Volume per atom, density and formation energy of crystals of space group R3m

For 13 crystals of space group R3m, the volume per atom, density and formation energy were obtained from PBEsol calculations carried out with VASP, and the results are collected in the following table. The column for mean atomic mass follows from the formula of each crystal and does not depend on the calculations.

| crystal | volume per atom (Å³) | mean atomic mass (u) | density (g/cm³) | formation energy (eV/atom) |
|---|---|---|---|---|
| CaHfO2F2 | 12.00 | 48.1 | 6.66 | −3.663 |
| Sc3PO7 | 13.04 | 25.3 | 3.22 | −3.240 |
| Ca2TiSnO6 | 12.38 | 34.3 | 4.60 | −2.720 |
| Li2Sc2TeSe3 | 27.19 | 58.5 | 3.57 | −1.196 |
| CsRb7O4 | 30.60 | 66.3 | 3.60 | −0.992 |
| Al2Ga2As3P | 22.16 | 56.1 | 4.21 | −0.400 |
| TiTaNb2Ni8 | 12.39 | 73.7 | 9.87 | −0.260 |
| Cd2Hg5Te7 | 34.51 | 151.5 | 7.29 | −0.208 |
| In5Sb4P | 32.71 | 109.2 | 5.54 | −0.067 |
| Si6SnC7 | 11.10 | 26.5 | 3.97 | −0.041 |
| Si7Ge3 | 20.80 | 41.4 | 3.31 | 0.011 |
| Si6Ge7Sn | 22.16 | 56.8 | 4.26 | 0.046 |
| Si3SnC4 | 12.54 | 31.4 | 4.16 | 0.877 |

A higher mean atomic mass is usually accompanied by a larger volume per atom in this table. Not every pair follows the trend. CaHfO2F2, whose mean atomic mass is higher than that of Sc3PO7 (48.1 u versus 25.3 u), has a volume per atom of 12.00 Å³, which is smaller than the 13.04 Å³ found for Sc3PO7.